Films that contain aluminium: ionisation energy and band gap

For 8 films that contain aluminium, ionisation energy and band gap were calculated with HSE06, using VASP 6.6.1.

| crystal | crystal structure | film | ionisation energy (eV) | band gap (eV) |
|---|---|---|---|---|
| AlInAs2(11-20) | P3m1 | 16.6 Å | 5.4 | 1.7 |
| Al2CuAgTe4(100) | I-42m | 15.2 Å | 5.6 | 1.3 |
| Al2AsP(100) | Pmn2_1 | 3.9 Å | 6.3 | 2.9 |
| AlCu2BS4(100) | I-4 | 10.1 Å | 6.3 | 1.8 |
| Al4GaAsP4(010) | Cm | 3.9 Å | 6.4 | 2.9 |
| AlWO4(110) | C2/m | 9.7 Å | 6.1 | 2.3 |
| CaAl2O4(010) | P2_1/m | 5.7 Å | 6.4 | 5.2 |
| Al4Sb2AsP(010) | Cm | 4.1 Å | 5.9 | 2.4 |

A larger band gap is mostly found in crystals whose ionisation energy is higher. AlCu2BS4(100) does not fit this trend. Its ionisation energy is higher than that of Al4Sb2AsP(010) (6.3 eV against 5.9 eV), yet its band gap is smaller (1.8 eV against 2.4 eV). CaAl2O4(010) has the largest band gap in the table, 5.2 eV, and Al2CuAgTe4(100) the smallest, 1.3 eV.